# Crystals that contain carbon: bulk modulus and minimum optical phonon frequency

For 13 crystals that contain carbon we calculated the bulk modulus and minimum optical phonon frequency with SevenNet-l3i5 in SevenNet 0.13.0, and the table collects those values.

| crystal | bulk modulus (GPa) | min. optical phonon at Γ (cm⁻¹) |
|---|---|---|
| Ti4C3N (Pm-3m) | 248.0 | 213 |
| TiVSiC (R3m) | 195.9 | 187 |
| TiSiC2 (R3m) | 158.8 | 138 |
| Zr2NbCN2 (I4mm) | 255.5 | 119 |
| HfWC (P3m1) | 245.7 | 119 |
| Hf2TiC3 (P-3m1) | 246.0 | 105 |
| Ta3W3C2N (P3) | 245.6 | 85 |
| TaNb2CN2 (I4mm) | 276.9 | 82 |
| TaMoC2 (Pmm2) | 233.1 | 81 |
| Mo6C5 (C2/m) | 250.6 | 75 |
| NbVSi3C5 (P3m1) | 189.0 | 66 |
| Zr3Ta2C5 (P-6m2) | 243.2 | 23 |
| ReMoC2S2 (P2/m) | 190.9 | -174 |

For minimum optical phonon frequency and bulk modulus, there's no clear pattern across the table. For bulk modulus, the two ends are TaNb2CN2 at 276.9 GPa and TiSiC2 at 158.8 GPa.

If you see a minus sign in front of a phonon frequency here, read it as an imaginary frequency. That is the sign that this form of the structure is not stable.